The table below lists the ionisation energy and band gap of 15 films with (001) faces, calculated with HSE06 in VASP 6.6.1.

| crystal | crystal structure | film | ionisation energy (eV) | band gap (eV) |
|---|---|---|---|---|
| ScVO4(001) | I4_1/a | 13.2 Å | 8.936 | 4.1 |
| AlSiP3(001) | Pnma | 6.1 Å | 5.609 | 1.9 |
| AgPbAsS3(001) | P2_1/c | 3.6 Å | 5.663 | 2.4 |
| Ba2CuP2O8(001) | C2/m | 19.8 Å | 6.712 | 3.6 |
| GaBiO3(001) | Pcca | 19.8 Å | 5.435 | 3.1 |
| LaAs2(001) | P2_1/c | 20.3 Å | 3.813 | 0.6 |
| CuWO4(001) | P2/c | 10.0 Å | 8.747 | 3.0 |
| Sr2NF(001) | Fd-3m | 13.2 Å | 2.943 | 1.7 |
| Sr5TeSe4(001) | I4/m | 9.4 Å | 5.010 | 3.1 |
| Li9BiSb2(001) | Immm | 13.9 Å | 3.997 | 1.4 |
| BaTiS4(001) | C2/c | 13.9 Å | 5.811 | 2.3 |
| Sr3SiO(001) | Pnma | 14.1 Å | 1.880 | 0.4 |
| Li2O(001) | Pnma | 5.8 Å | 4.503 | 3.6 |
| Mg4VO5(001) | I4/m | 8.5 Å | 2.847 | 1.6 |
| Ca2PN3(001) | Cmce | 11.2 Å | 4.712 | 3.5 |

The highest ionisation energy here is that of ScVO4(001), 8.936 eV, and the lowest is found for Sr3SiO(001), 1.880 eV. On the whole, the band gap is larger where the ionisation energy is higher. BaTiS4(001) and Li2O(001) go against this tendency. The ionisation energy is higher for BaTiS4(001) (5.811 eV) than for Li2O(001) (4.503 eV), whereas the band gap of BaTiS4(001), 2.3 eV, is smaller than that of Li2O(001), 3.6 eV. A further exception is AgPbAsS3(001) compared with Ca2PN3(001): AgPbAsS3(001) has the higher ionisation energy (5.663 eV against 4.712 eV), yet its band gap is smaller (2.4 eV against 3.5 eV). The 3 crystals that contain strontium have a mean ionisation energy of 3.278 eV, compared with 5.565 eV for the others.